## Calculated entropy at 298 K, Poisson's ratio and volume per atom of crystals of two elements

For 16 crystals of two elements, we calculated the entropy at 298 K, Poisson's ratio and volume per atom with PET-OMAD-S, using UPET, and the results are collected in the table below.

<table>
<tr><th>crystal</th><th>structure</th><th>entropy at 298 K (J/(K·mol of atoms))</th><th>Poisson's ratio</th><th>volume per atom (Å³)</th></tr>
<tr><td>NbC</td><td>WC type</td><td>18.21</td><td>0.3128</td><td>11.325</td></tr>
<tr><td>TaN</td><td>NiAs type</td><td>19.40</td><td>0.2532</td><td>10.635</td></tr>
<tr><td>MoP</td><td>NiAs type</td><td>24.02</td><td>0.2551</td><td>14.078</td></tr>
<tr><td>Al2S3</td><td>Cc</td><td>24.29</td><td>0.1894</td><td>21.219</td></tr>
<tr><td>TiAl2</td><td>Cmcm</td><td>24.36</td><td>0.2315</td><td>15.806</td></tr>
<tr><td>Si5Sn</td><td>I-4m2</td><td>24.41</td><td>0.2876</td><td>22.106</td></tr>
<tr><td>VAs</td><td>NiAs type</td><td>26.10</td><td>0.2263</td><td>14.685</td></tr>
<tr><td>Li3Ga2</td><td>R-3m</td><td>27.61</td><td>0.1867</td><td>14.670</td></tr>
<tr><td>AlAs</td><td>wurtzite</td><td>28.46</td><td>0.2849</td><td>22.892</td></tr>
<tr><td>Al3Ag</td><td>Cmmm</td><td>32.79</td><td>0.3472</td><td>16.283</td></tr>
<tr><td>NbW</td><td>Fd-3m</td><td>33.27</td><td>0.3604</td><td>16.503</td></tr>
<tr><td>Nb3Rh</td><td>Pm-3n</td><td>36.44</td><td>0.3238</td><td>16.681</td></tr>
<tr><td>CdS</td><td>wurtzite</td><td>36.53</td><td>0.3736</td><td>24.753</td></tr>
<tr><td>TaPd</td><td>P4/mmm</td><td>37.32</td><td>0.2970</td><td>15.738</td></tr>
<tr><td>YAu</td><td>CsCl type</td><td>50.12</td><td>0.3288</td><td>22.320</td></tr>
<tr><td>RbI</td><td>CsCl type</td><td>59.57</td><td>0.2698</td><td>41.236</td></tr>
</table>

The largest volume per atom in the table belongs to RbI (41.236 Å³), and the smallest belongs to TaN (10.635 Å³). As a rule, though not without exceptions, a larger volume per atom goes along with a higher entropy at 298 K in this set. The trend does not hold for Si5Sn and TaPd. Although the volume per atom of Si5Sn, 22.106 Å³, is larger than that of TaPd, 15.738 Å³, its entropy at 298 K is lower, at 24.41 J/(K·mol of atoms) against 37.32 J/(K·mol of atoms). Al2S3 and Li3Ga2 likewise do not follow the pattern: with a volume per atom of 21.219 Å³, Al2S3 lies above Li3Ga2 at 14.670 Å³, but the entropy at 298 K of Al2S3, 24.29 J/(K·mol of atoms), is lower than the 27.61 J/(K·mol of atoms) found for Li3Ga2. The volume per atom of Si5Sn (22.106 Å³) is close to that of YAu (22.320 Å³), whereas their entropy at 298 K is clearly different (24.41 J/(K·mol of atoms) and 50.12 J/(K·mol of atoms)).